Screening of crystals that contain copper by Drude plasma energy and basal-plane product of resistivity and mean free path

This table brings together the Drude plasma energy and basal-plane product of resistivity and mean free path of 6 crystals that contain copper. The numbers come from calculations with PBE in FLEUR. Structural relaxation was done in a separate step with PBEsol, ahead of these calculations. Unlike the other columns, the mean atomic mass is taken straight from the formula.

| crystal | Drude plasma energy (eV) | mean atomic mass (u) | basal-plane product of resistivity and mean free path (×10⁻¹⁶ Ω m²) |
|---|---|---|---|
| NiCu (R-3m) | 5.494 | 61.12 | 5.7 |
| AlCu (P4/mmm) | 7.992 | 45.26 | 9.4 |
| CuAu (P4/mmm) | 8.095 | 130.26 | 8.4 |
| AlCu (WC type) | 6.220 | 45.26 | 13.2 |
| CuIr (P4/mmm) | 7.536 | 127.88 | 4.0 |
| AlCu (R-3m) | 8.300 | 45.26 | 6.7 |

The highest Drude plasma energy belongs to AlCu (R-3m) and the lowest Drude plasma energy to NiCu, with 8.300 eV and 5.494 eV respectively. Across this set, knowing the basal-plane product of resistivity and mean free path of a crystal says little about its Drude plasma energy.